Computed values: Debye temperature and bulk modulus of crystals that contain scandium

The table lists 13 crystals that contain scandium with their Debye temperature and bulk modulus. All values were calculated with PET-OMat-S+D3(BJ) in UPET 0.3.1.

| crystal | elastic Debye temperature (K) | bulk modulus (GPa) |
|---|---|---|
| ScIn2N3 (Cmc2_1) | 389.3 | 130.17 |
| ScAlGa2In2N6 (P1) | 508.2 | 154.18 |
| ScAl2GaIn2N6 (Cm) | 525.9 | 155.71 |
| YScInN3 (Cmcm) | 592.6 | 172.29 |
| ScAlIn4N6 (Pm) | 544.2 | 178.04 |
| Y2Sc3N5 (R-3m) | 739.8 | 181.86 |
| YScGaN3 (P3m1) | 527.9 | 183.47 |
| YSc2N3 (C2/m) | 761.8 | 186.10 |
| YSc5N6 (P4/mmm) | 821.2 | 192.29 |
| Sc5GaInN7 (Cm) | 712.0 | 199.58 |
| Sc4AlInN6 (Cmmm) | 784.6 | 200.55 |
| ScN (rock salt) | 892.9 | 203.02 |
| ScAlGaN3 (Imm2) | 795.4 | 233.13 |

The bulk modulus ranges from 130.17 GPa for ScIn2N3 to 233.13 GPa for ScAlGaN3. Compare the bulk modulus with the Debye temperature. In most cases the crystal whose bulk modulus is higher also has the higher Debye temperature.

YScGaN3 is an exception. Its bulk modulus is higher than that of YScInN3 (183.47 GPa against 172.29 GPa). Yet its Debye temperature is lower: 527.9 K against 592.6 K. Sc5GaInN7 and YSc2N3 also break the pattern. Sc5GaInN7 has the higher bulk modulus, at 199.58 GPa against 186.10 GPa. Yet its Debye temperature is lower: 712.0 K against 761.8 K.